# Calculated values: maximum atomic spin moment and degree of spin polarisation near the Fermi level of crystals that contain chromium

For 8 crystals that contain chromium I calculated maximum atomic spin moment and degree of spin polarisation near the Fermi level with PBE. The runs were done in CP2K 2026.2, and the results are in the table. All calculations use structures relaxed previously with LDA. Unlike the other columns, mean atomic mass follows from the formula and was not calculated.

| crystal | structure | mean atomic mass (u) | max. spin moment of an atom (μB) | degree of spin polarisation (%) |
|---|---|---|---|---|
| TaNbCrC3 | I4mm | 60 | 2.3 | 1 |
| TaNbCr2CN3 | P4mm | 54 | 2.6 | 6 |
| Mn2CrGaN | P4/mmm | 49 | 1.9 | 13 |
| Cr2SeO | P-4m2 | 50 | 3.1 | 15 |
| CrSb | NiAs type | 87 | 3.2 | 26 |
| MnCrGe2 | Heusler | 63 | 2.8 | 40 |
| ZrCr4N5 | I4/mmm | 37 | 2.8 | 60 |
| CrCuSe2 | R3m | 68 | 3.2 | 87 |

As a rule, maximum atomic spin moment and degree of spin polarisation near the Fermi level go up together here: a larger maximum atomic spin moment mostly comes with a higher degree of spin polarisation near the Fermi level. Compare CrSb with ZrCr4N5: maximum atomic spin moment 3.2 μB against 2.8 μB, so CrSb has the larger maximum atomic spin moment. Its degree of spin polarisation near the Fermi level, 26 %, is still lower than the 60 % of ZrCr4N5. Of all entries, CrCuSe2 has the highest degree of spin polarisation near the Fermi level, at 87 %. TaNbCrC3 has the lowest, at 1 %.